Listed below are 11 crystals of space group Amm2 that contain oxygen together with their lattice parameter b and volume per atom. Each value comes from a calculation with PET-OMAD-S+D3(BJ) in UPET.

| crystal | b (Å) | volume per atom (Å³) |
|---|---|---|
| ZnBe3O4 | 6.67 | 8.2 |
| Li8ZrSnO8 | 8.11 | 10.0 |
| Li8SnPbO8 | 8.16 | 10.2 |
| ZrHf2SiO8 | 6.60 | 10.4 |
| ZrHf2TiO8 | 6.99 | 10.4 |
| ZrHf2GeO8 | 6.85 | 10.6 |
| BaTi2PbO6 | 5.58 | 12.2 |
| Ca2ZrTiO6 | 5.60 | 12.6 |
| Sr2HfTiO6 | 5.65 | 12.7 |
| KScHf2O6 | 5.61 | 13.3 |
| BaSn2PbO6 | 5.76 | 13.6 |

The lattice parameter b and the volume per atom mostly move in opposite directions. A crystal with a larger lattice parameter b usually has a smaller volume per atom. Comparing BaSn2PbO6 with BaTi2PbO6 shows an exception. The lattice parameter b of BaSn2PbO6 is larger (5.76 Å against 5.58 Å), while its volume per atom is larger (13.6 Å³ against 12.2 Å³). Splitting the table by whether the crystals contain tin gives 3 crystals with a mean lattice parameter b of 7.34 Å, and a mean of 6.19 Å for the rest.